# Computed mean nearest-neighbour distance and minimum direct gap for films with (11-20) faces

I calculated the mean nearest-neighbour distance and minimum direct gap of 9 films with (11-20) faces with LDA in the unnamed plane-wave code and list the results in the table below.

| crystal | crystal structure | film | mean nearest-neighbour distance (Å) | minimum direct gap (eV) |
|---|---|---|---|---|
| Na2BrCl(11-20) | R-3m | 15.9 Å | 2.739 | 3.9 |
| BN(11-20) | wurtzite | 3.8 Å | 1.447 | 2.6 |
| Al2GaP3(11-20) | P3m1 | 3.8 Å | 2.270 | 2.1 |
| NaYAsBr(11-20) | R3m | 16.5 Å | 2.779 | 1.5 |
| In4As3N(11-20) | R3m | 4.1 Å | 2.370 | 1.5 |
| Al2Ga2As3P(11-20) | R3m | 7.9 Å | 2.376 | 1.4 |
| Zn2AsBr(11-20) | R3m | 6.1 Å | 2.357 | 1.4 |
| BP(11-20) | wurtzite | 6.3 Å | 1.872 | 1.4 |
| MgSnTeS(11-20) | R3m | 18.3 Å | 2.656 | 0.5 |

In these data, knowing the mean nearest-neighbour distance of a crystal says little about its minimum direct gap. In terms of mean nearest-neighbour distance, NaYAsBr(11-20) (2.779 Å) and BN(11-20) (1.447 Å) mark the two ends of the set. For Na2BrCl(11-20) and NaYAsBr(11-20), the minimum direct gaps (3.9 eV and 1.5 eV) differ clearly, although the mean nearest-neighbour distances (2.739 Å and 2.779 Å) are nearly the same.